Recorded below are the elastic constant C33, elastic constant C44 and Young's modulus of 10 crystals that contain tin. Every value was calculated with PBE+D3(BJ) using VASP.

| crystal | C33 (GPa) | C44 (GPa) | Young's modulus (GPa) |
|---|---|---|---|
| PtSnS4 (P-3m1) | 31 | 17 | 72 |
| GeSn3Se4S4 (P3m1) | 32 | 10 | 54 |
| Sn2Se3S (P3m1) | 31 | 11 | 51 |
| SnSe2 (P6_3mc) | 31 | 12 | 51 |
| CdSnO2 (I4mm) | 159 | 18 | 50 |
| Sn2TeSeS2 (P3m1) | 32 | 13 | 42 |
| ZrSnTe4 (P-3m1) | 46 | 8 | 37 |
| SnPb3I8 (P-3m1) | 18 | 7 | 18 |
| SnPbI6 (R3) | 20 | 5 | 14 |
| SnPbCl6 (R3) | 17 | 6 | 13 |

No crystal in the table exceeds PtSnS4 in Young's modulus (72 GPa), and none falls below SnPbCl6 (13 GPa). Sorting the table by Young's modulus shows the elastic constant C44 increasing for the most part. The tendency fails for GeSn3Se4S4 relative to CdSnO2: the Young's modulus is higher for GeSn3Se4S4 (54 GPa, as against 50 GPa), whereas the elastic constant C44 is lower (10 GPa, as against 18 GPa).